Crystals of space group C2/m that contain sodium: density and volume per atom

The following table covers 7 crystals of space group C2/m that contain sodium and gives their density and volume per atom as calculated with PBE in VASP. The mean atomic mass column reflects the formula of each crystal, not a computed value.

```
crystal	density (g/cm³)	mean atomic mass (u)	volume per atom (Å³)
NaH3	0.719	6.5	15.01
NaH	1.400	12.0	14.23
Na3AlO3	2.380	20.6	14.35
Na	1.028	23.0	37.15
NaP2	2.266	28.3	20.75
Na4IN	2.155	38.8	29.91
NaTe2	4.544	92.7	33.89
```

The volume per atom and the mean atomic mass mostly increase together across the table. Na and Na4IN go the other way. Na has the larger volume per atom, 37.15 Å³ against 29.91 Å³, and still its mean atomic mass is lower, 23.0 u against 38.8 u. The densities here are likely slightly low, because PBE usually gives volumes slightly larger than measured ones.